Sheets that contain sulfur, with calculated layer spacing, minimum direct gap and interlayer binding energy

Calculated data: layer spacing, minimum direct gap and interlayer binding energy of 13 sheets that contain sulfur. Method: PBE+D3(BJ). Program: GPAW 26.7.0.

\begin{tabular}{lrrrr}
\hline
crystal & form & layer spacing (Å) & minimum direct gap (eV) & binding energy of the two layers (J/m²) \\
\hline
GaInS2 & turned 180°, S over S & 8.5860 & 1.7 & 0.185 \\
Ga2SeS & parallel, Se over S & 8.4865 & 1.9 & 0.192 \\
ZrSeS & turned 180°, S over Se & 6.4569 & 1.1 & 0.279 \\
SnS2 & parallel, S over Sn & 5.9425 & 1.6 & 0.282 \\
In2SeS & turned 180°, Se over In & 8.2656 & 1.3 & 0.289 \\
GaInSeS & parallel, Se over In & 8.0248 & 1.3 & 0.292 \\
SnSeS & turned 180°, Se over Sn & 5.9876 & 1.1 & 0.317 \\
In2S3 & turned 180°, S over In & 8.8833 & 1.1 & 0.331 \\
ZrS2 & parallel, S over a deeper S & 5.7399 & 1.6 & 0.388 \\
PtS2 & turned 180°, S over a deeper S & 5.1469 & 1.4 & 0.465 \\
MoSeS & parallel, Se over Mo & 6.2143 & 0.9 & 0.516 \\
WTeS & turned 180°, S over a hollow & 6.5760 & 0.6 & 0.532 \\
PtSeS & parallel, Se over Se & 4.8626 & 0.9 & 0.564 \\
\hline
\end{tabular}

The interlayer binding energy of PtSeS is 0.564 J/m², the highest here. The interlayer binding energy of GaInS2 is 0.185 J/m², the lowest here. There is a tendency here. Crystals with a higher interlayer binding energy usually have a smaller minimum direct gap.

ZrS2 goes against this: its interlayer binding energy is higher than that of ZrSeS (0.388 J/m² against 0.279 J/m²), yet its minimum direct gap is larger (1.6 eV against 1.1 eV). Mean interlayer binding energy: 0.223 J/m² for the 3 crystals that contain gallium, 0.396 J/m² for the rest.